Crystals of four elements and their band gap, effective hole mass and effective electron mass

The table below lists the band gap, effective hole mass and effective electron mass of 9 crystals of four elements, calculated with vdW-DF2 in SIESTA. Before these calculations, all structures had been relaxed with PBE. From the formula alone follows the mean atomic mass, so this column is not a calculated result.

\begin{tabular}{lrrrr}
\hline
crystal & band gap (eV) & hole mass (mₑ) & mean atomic mass (u) & electron mass (mₑ) \\
\hline
LuYTa2O8 (P2) & 4.08 & 2.89 & 63 & 2.1 \\
GaIn2BiO6 (R3) & 2.00 & 2.84 & 60 & 1.1 \\
Ba2SrTi3O9 (P-3m1) & 1.74 & 1.20 & 43 & 0.6 \\
LaGa2BiO6 (P-3m1) & 2.25 & 2.39 & 58 & 0.6 \\
LaSc2BiO6 (P-3m1) & 1.55 & 1.62 & 53 & 0.5 \\
LaLu2BiO6 (P-3m1) & 1.32 & 1.66 & 79 & 0.5 \\
LuYSi2O7 (C2) & 4.69 & 2.72 & 39 & 0.5 \\
Cs2Au2Br3Cl3 (Fmm2) & 0.80 & 0.31 & 101 & 0.3 \\
Be3CdHgSe5 (Imm2) & 1.40 & 0.33 & 73 & 0.1 \\
\hline
\end{tabular}

In general, a larger effective electron mass goes with a larger effective hole mass in this table, though not in every case. For Ba2SrTi3O9 and LuYSi2O7, the tendency is reversed. Although Ba2SrTi3O9 has the larger effective electron mass (0.6 mₑ against 0.5 mₑ), its effective hole mass of 1.20 mₑ is smaller than that of LuYSi2O7, 2.72 mₑ.